Below are 9 crystals that contain yttrium. Their mean nearest-neighbour distance and band gap come from calculations with r2SCAN in GPAW. The mean atomic mass is not a calculated result. It follows from the formula.

| crystal | structure | mean nearest-neighbour distance (Å) | mean atomic mass (u) | band gap (eV) |
|---|---|---|---|---|
| YMg | CsCl type | 3.303 | 57 | 0.000 |
| YAg | Cmcm | 3.021 | 98 | 0.000 |
| YV6Sn6 | P6/mmm | 2.801 | 85 | 0.000 |
| Li2YScS4 | C2/m | 2.618 | 34 | 2.109 |
| YNi2Si2 | I4/mmm | 2.442 | 52 | 0.000 |
| Y3InN4 | C2/c | 2.393 | 55 | 1.604 |
| YOF | half-Heusler | 2.323 | 41 | 6.348 |
| LuYAl2O6 | Fm-3m | 1.990 | 41 | 3.516 |
| LaYAl2O6 | P-3m1 | 1.948 | 38 | 4.151 |

Crystals with a larger mean nearest-neighbour distance mostly have a smaller band gap. This is a trend, not a strict rule. Li2YScS4 does not fit the trend when compared with YNi2Si2. It has the larger mean nearest-neighbour distance of the two (2.618 Å and 2.442 Å). However, its band gap is larger (2.109 eV and 0.000 eV). Taking only the 3 crystals that contain oxygen, the mean band gap is 4.672 eV. Taking all the others, it is 0.619 eV.